# Computed maximum shift of a host atom, maximum gap near the Fermi level and outward shift of the neighbours across point defects in crystals that contain hafnium

Collected below are 10 point defects in crystals that contain hafnium and their maximum shift of a host atom, maximum gap near the Fermi level and outward shift of the neighbours, each value the result of an r2SCAN calculation in VASP.

| crystal | crystal structure | defect | max. shift of a host atom (Å) | max. gap near the Fermi level (eV) | mean outward shift of neighbours (Å) |
|---|---|---|---|---|---|
| HfTiO4 | P2_1/m | Hf vacancy, cell of 23 atoms | 0.61 | 1.7 | 0.182 |
| HfGe2SnO8 | Cmm2 | O vacancy (site 4 of 4), cell of 23 atoms | 0.42 | 1.7 | -0.049 |
| HfSiSn2O8 | Immm | Sn vacancy, cell of 23 atoms | 0.29 | 1.5 | 0.172 |
| SrHfFe2O6 | R3 | Sr vacancy, cell of 39 atoms | 0.28 | 0.9 | 0.033 |
| ZrHfO4 | P-4m2 | Hf vacancy, cell of 23 atoms | 0.28 | 2.4 | 0.028 |
| Mg4HfTiO8 | P222_1 | O vacancy (site 1 of 4), cell of 27 atoms | 0.11 | 2.7 | -0.008 |
| ZrHf2TiO8 | Cmmm | Ti-on-Hf antisite, cell of 24 atoms | 0.10 | 2.7 | -0.072 |
| HfO2 | P4_2/mnm | O vacancy, cell of 23 atoms | 0.05 | 2.7 | -0.018 |
| Zr3HfO8 | Amm2 | Hf-on-Zr antisite (site 1 of 2), cell of 24 atoms | 0.02 | 4.7 | -0.024 |
| HfSnO4 | I4_1md | Hf-on-Sn antisite, cell of 24 atoms | 0.01 | 3.3 | 0.002 |

By and large, the larger the maximum shift of a host atom, the smaller the maximum gap near the Fermi level. Not every pair fits. With a maximum shift of a host atom of 0.61 Å, the Hf vacancy in HfTiO4 is ahead of the Sr vacancy in SrHfFe2O6 at 0.28 Å, but its maximum gap near the Fermi level of 1.7 eV is larger than the 0.9 eV of the Sr vacancy in SrHfFe2O6.